The table lists the calculated band gaps of 13 crystals of three elements, obtained with r2SCAN in Quantum ESPRESSO 7.5. Prior to these calculations, the structures were relaxed with PBE. Mean atomic masses are taken from the formulas, not from the calculations.

| crystal | structure | band gap (eV) | mean atomic mass (u) |
|---|---|---|---|
| CoNi2Pd | P4/mmm | 0.0 | 70.7 |
| Zr6CN3 | R3 | 0.0 | 60.1 |
| TaO2F | P4/mmm | 1.6 | 58.0 |
| Nb4AlC3 | P6_3/mmc | 0.0 | 54.3 |
| Ni2PtSi6 | P-3m1 | 0.0 | 53.4 |
| K4P3Br3 | Cm | 2.1 | 48.9 |
| BaTiO3 | cubic perovskite | 2.2 | 46.6 |
| SrZrO3 | I4/mcm | 4.2 | 45.4 |
| VMoN2 | P-3m1 | 0.0 | 43.7 |
| Rb3TiF7 | P4/mbm | 3.7 | 39.8 |
| ScNbO4 | Cmmm | 2.5 | 33.6 |
| ZrTi3O8 | P3m1 | 4.0 | 30.2 |
| TiSi2O6 | C2 | 4.8 | 22.2 |

Crystals that contain titanium (4 in the table) average 3.7 eV in band gap, the others 1.2 eV. Crystals with a higher mean atomic mass tend to have a smaller band gap. TaO2F runs against this tendency: its mean atomic mass is higher than that of VMoN2 (58.0 u vs. 43.7 u), but its band gap is larger (1.6 eV vs. 0.0 eV). Likewise, SrZrO3 has a higher mean atomic mass than ScNbO4 (45.4 u vs. 33.6 u) but a larger band gap (4.2 eV vs. 2.5 eV).